Calculations with PBE in the unnamed code give the volume per atom and density of the 9 crystals of space group I4/mmm that contain nitrogen listed in the table below. One column stands apart: the mean atomic mass is fixed by the formula and is not a result of the calculations.

```
crystal  volume per atom (Å³)  mean atomic mass (u)  density (g/cm³)
Ta2N                     13.2                   125             15.8
Hf2N                     15.0                   124             13.7
Zn2Sn5N                  23.9                    92              6.4
Ca2Sn2N                  22.3                    66              4.9
Ca2Zr2N                  30.9                    55              3.0
CaGe2N3                  12.7                    38              4.9
Li2MoN2                   7.9                    28              5.8
Al2B3N5                   6.9                    16              3.8
AlB2N3                    6.7                    15              3.7
```

Of all the crystals in the table, Ca2Zr2N has the largest volume per atom, 30.9 Å³, and AlB2N3 the smallest, 6.7 Å³. On the whole, the volume per atom is larger where the mean atomic mass is higher. This is a tendency, not a strict law.

Exceptions exist, and Ta2N and Ca2Zr2N provide one. Although Ta2N has the higher mean atomic mass of the two, 125 u against 55 u, its volume per atom of 13.2 Å³ is smaller than that of Ca2Zr2N, 30.9 Å³. If we separate the 3 crystals that contain calcium from the rest, the mean volume per atom is 22.0 Å³ in the first group and 12.3 Å³ in the second.